**Calculated maximum shift of a host atom, defect formation energy and outward shift of the neighbours of zinc vacancies**

This section turns to 10 zinc vacancies, whose maximum shift of a host atom, defect formation energy and outward shift of the neighbours were computed with SevenNet-l3i5 as implemented in SevenNet and are listed in the table that follows.

| crystal | crystal structure | defect | max. shift of a host atom (Å) | defect formation energy (eV) | mean outward shift of neighbours (Å) |
|---|---|---|---|---|---|
| Mg7Zn | P-6m2 | Zn vacancy, cell of 71 atoms | 0.0 | 0.7 | 0.03 |
| ZnS | R3m | Zn vacancy (site 1 of 5), cell of 29 atoms | 0.1 | 2.3 | −0.06 |
| MgZnO2 | R-3m | Zn vacancy, −3% biaxial strain in the (0001) plane, cell of 27 atoms | 0.1 | 3.8 | 0.10 |
| Zn5Se2S3 | Cm | Zn vacancy (site 5 of 5), cell of 29 atoms | 0.1 | 3.7 | 0.01 |
| ZnSiN2 | P3m1 | Zn vacancy, −0.75% biaxial strain in the (0001) plane, cell of 35 atoms | 0.1 | 2.9 | −0.05 |
| ZnCdTe2 | R3m | Zn vacancy, cell of 27 atoms | 0.2 | 1.4 | −0.15 |
| MgZn2CdO4 | P3m1 | Zn vacancy (site 1 of 2), cell of 31 atoms | 0.3 | 5.4 | 0.21 |
| MgZnSiO4 | I2_12_12_1 | Zn vacancy, cell of 27 atoms | 0.3 | 6.3 | 0.18 |
| MgZn2O3 | P3m1 | Zn vacancy (site 2 of 4), cell of 35 atoms | 0.4 | 5.3 | 0.38 |
| Zn2Cd4PdPt | Pmm2 | Zn vacancy (next to 8 Cd, 2 Pd and 2 Zn), cell of 31 atoms | 0.4 | 0.0 | −0.04 |

In most cases, a crystal whose defect formation energy is higher than that of another also has the larger outward shift of the neighbours of the two, though some pairs depart from this pattern. The Zn vacancy in ZnSiN2 runs against this tendency: its defect formation energy of 2.9 eV is higher than that of the Zn vacancy in Mg7Zn (0.7 eV), yet its outward shift of the neighbours, −0.05 Å, is smaller than the 0.03 Å found for the Zn vacancy in Mg7Zn.

Taken as a group, the 4 crystals that contain oxygen show a mean defect formation energy of 5.2 eV, compared with 1.8 eV for the others. The highest defect formation energy in the table is found for the Zn vacancy in MgZnSiO4, namely 6.3 eV, and the lowest for the Zn vacancy in Zn2Cd4PdPt, namely 0.0 eV. The defect energies are those of neutral defects, with atoms exchanged with the pure elements.